**Poisson's ratio and elastic constant C12 across crystals of space group P6_3/mmc**

We now look at 7 crystals of space group P6_3/mmc. Their Poisson's ratio and elastic constant C12, as given below, come from PBE calculations carried out in Quantum ESPRESSO 7.5.

| crystal | Poisson's ratio | C12 (GPa) |
|---|---|---|
| SrGa2P2 | 0.20 | 30.21 |
| CaGa2P2 | 0.20 | 32.30 |
| Si | 0.22 | 48.50 |
| GaInO3 | 0.31 | 136.35 |
| LiAlC | 0.23 | 145.18 |
| ScInO3 | 0.33 | 156.01 |
| Hf2SN2 | 0.31 | 164.23 |

Crystals with a higher elastic constant C12 mostly have a higher Poisson's ratio as well, although this is a tendency rather than a strict rule. An exception appears with LiAlC and GaInO3. The Poisson's ratio of LiAlC is lower (0.23, against 0.31 for GaInO3), even though LiAlC has the higher elastic constant C12 (145.18 GPa, against 136.35 GPa). The elastic constant C12 ranges from 30.21 GPa for SrGa2P2 up to 164.23 GPa for Hf2SN2.